# Films with (11-20) faces: surface energy, band gap and mean nearest-neighbour distance

The table lists 11 films with (11-20) faces with their surface energy, band gap and mean nearest-neighbour distance. I calculated all values with PBEsol in Quantum ESPRESSO 7.5.

```
crystal          crystal structure    film  surface energy (J/m²)  band gap (eV)  mean nearest-neighbour distance (Å)
IrRu(11-20)                WC type   5.4 Å                  3.739            0.0                                2.553
ScAlInN3(11-20)               P3m1   4.7 Å                  2.480            0.0                                2.084
WP(11-20)                  WC type   4.8 Å                  2.461            0.0                                2.416
TiS(11-20)                 WC type  11.3 Å                  2.013            0.0                                2.419
AlCuO2(11-20)             P6_3/mmc   7.1 Å                  1.495            1.5                                1.826
AlP(11-20)                wurtzite   9.7 Å                  0.913            1.8                                2.335
CaAlAs(11-20)                 P3m1   9.9 Å                  0.790            0.3                                2.658
GaInSbAs(11-20)                R3m   8.6 Å                  0.533            0.8                                2.538
GeSnPbC(11-20)                P3m1   8.1 Å                  0.511            0.4                                2.290
Zn2BeS3(11-20)                P3m1   7.3 Å                  0.496            3.0                                2.159
HgCdTe2(11-20)                P3m1  11.5 Å                  0.190            0.9                                2.779
```

There is no evident trend connecting the band gap with the mean nearest-neighbour distance in these data. HgCdTe2(11-20) has the largest mean nearest-neighbour distance here (2.779 Å), while AlCuO2(11-20) has the smallest (1.826 Å).